I ran r2SCAN calculations in the unnamed plane-wave code for 17 point defects in crystals that contain cobalt, and the table collects the resulting density of states near the Fermi level and distance to the site's neighbours.

\begin{tabular}{lrrrr}
\hline
crystal & crystal structure & defect & DOS within 0.4 eV of the Fermi level (states/eV per atom) & mean distance to neighbours (Å) \\
\hline
TiCo2 & cubic Laves & Ni-doped, cell of 24 atoms & 1.314 & 2.34 \\
CoNiB & Ima2 & 25\% Mn & 0.656 & 2.49 \\
Co2NiS4 & I4\_1/amd & Mg-doped, cell of 28 atoms & 0.606 & 2.45 \\
ZrCo6Ge6 & P6/mmm & Pb-doped, cell of 39 atoms & 0.600 & 2.55 \\
Co & fcc & 12.5\% Hf & 0.590 & 2.57 \\
Co5NiS8 & F-43m & Au-doped, cell of 56 atoms & 0.574 & 2.35 \\
Hf4Co7Ge6 & Im-3m & Ta-doped, cell of 34 atoms & 0.545 & 2.74 \\
CoSi & CsCl type & 12.5\% Zn & 0.506 & 2.48 \\
CoCuSn4 & P4/mmm & Fe-doped, cell of 24 atoms & 0.460 & 2.66 \\
CrCo2Si & Heusler & Ga-doped, cell of 32 atoms & 0.456 & 2.47 \\
CoCu2Ag & P3m1 & 11.1\% Fe & 0.450 & 2.67 \\
Al3FeCo4 & Im-3m & Cr-doped, cell of 32 atoms & 0.396 & 2.46 \\
MnCo2Ge & Heusler & Ni-doped, cell of 32 atoms & 0.337 & 2.49 \\
FeCo2Ge & Heusler & Sb-doped, cell of 32 atoms & 0.312 & 2.54 \\
CoPtSi2 & Pmc2\_1 & 12.5\% In & 0.263 & 2.65 \\
Co2NiSi6 & I4/mmm & Zn-doped, cell of 36 atoms & 0.184 & 2.44 \\
Co3Ni2Si10 & C2/m & Cu-doped, cell of 30 atoms & 0.175 & 2.37 \\
\hline
\end{tabular}

The largest distance to the site's neighbours in the table belongs to Ta-doped Hf4Co7Ge6 (2.74 Å), and the smallest to Ni-doped TiCo2 (2.34 Å). In this table there is no clear relation between the density of states near the Fermi level and the distance to the site's neighbours. Splitting the table helps here: the 5 crystals that contain nickel average 2.42 Å in distance to the site's neighbours, the others 2.55 Å.